The table lists 8 sheets that contain phosphorus with their mean nearest-neighbour distance, band gap and electron affinity. All values were calculated with PBEsol in VASP.

```
crystal   mean nearest-neighbour distance (Å)  band gap (eV)  electron affinity (eV)
CoPS4                                  2.0871          0.767                     4.9
BiPS3                                  2.3460          0.707                     4.9
GeSnPI                                 2.6246          1.015                     4.1
PbPSe3                                 2.3782          1.467                     4.1
AlGaP2S6                               2.1750          1.463                     3.7
P2Se3                                  2.2847          1.778                     3.6
BePO3                                  1.6363          3.062                     3.5
P2O3                                   1.6323          3.931                     2.4
```

The band gap ranges from 0.707 eV for BiPS3 to 3.931 eV for P2O3. In general, a larger electron affinity goes with a smaller band gap. PbPSe3 and AlGaP2S6 break the tendency. With 4.1 eV, PbPSe3 has a larger electron affinity than AlGaP2S6, which has 3.7 eV. Yet the band gap of PbPSe3, 1.467 eV, is larger than that of AlGaP2S6, 1.463 eV. Of the crystals in the table, 3 contain sulfur. They average 0.979 eV in band gap. The remaining crystals average 2.251 eV.